# Computed work function and density of states near the Fermi level of films that contain platinum

For 12 films that contain platinum, the table gives the work function and density of states near the Fermi level calculated with PBEsol in VASP 6.6.1.

```
crystal                crystal structure                     film  work function (eV)  DOS within 0.2 eV of the Fermi level (states/eV per atom)
Ni2PdPtSi4(010)                        –  12 Å, Pd at the surface                 4.4                                                       0.46
Pt4Si2GePb(100)                        –   7 Å, Pb at the surface                 4.4                                                       0.41
La3Lu2Pt10Si5Ge5(010)                  –  11 Å, Lu at the surface                 4.5                                                       0.50
PtRu2(110)                          C2/m                    7.8 Å                 4.7                                                       1.46
CuPt(11-20)                         R-3m                    6.8 Å                 4.7                                                       0.65
NiPtTe2(11-20)                       R3m                    7.8 Å                 4.8                                                       0.65
Fe3Pt(111)                             –   8 Å, Pt at the surface                 5.0                                                       1.21
PtSi(100)                              –   8 Å, Si at the surface                 5.0                                                       0.36
Pd3PtTe2Se2(10-10)                     –   7 Å, Se at the surface                 5.2                                                       0.66
Mn2Ni3Pt3(111)                         –   8 Å, Pt at the surface                 5.5                                                       2.18
NiPt3(001)                          C2/c                    4.4 Å                 5.6                                                       1.74
Pt4Os(10-11)                        R-3m                    4.8 Å                 5.7                                                       1.29
```

The table shows a tendency for a higher density of states near the Fermi level to go along with a larger work function. La3Lu2Pt10Si5Ge5(010) and PtSi(100) go against this tendency. The density of states near the Fermi level of La3Lu2Pt10Si5Ge5(010) is higher (0.50 states/eV per atom against 0.36 states/eV per atom), but its work function is smaller (4.5 eV against 5.0 eV). The 4 crystals that contain silicon have a mean density of states near the Fermi level of 0.43 states/eV per atom, the others one of 1.23 states/eV per atom. With 2.18 states/eV per atom, Mn2Ni3Pt3(111) has the highest density of states near the Fermi level listed, while PtSi(100) has the lowest at 0.36 states/eV per atom.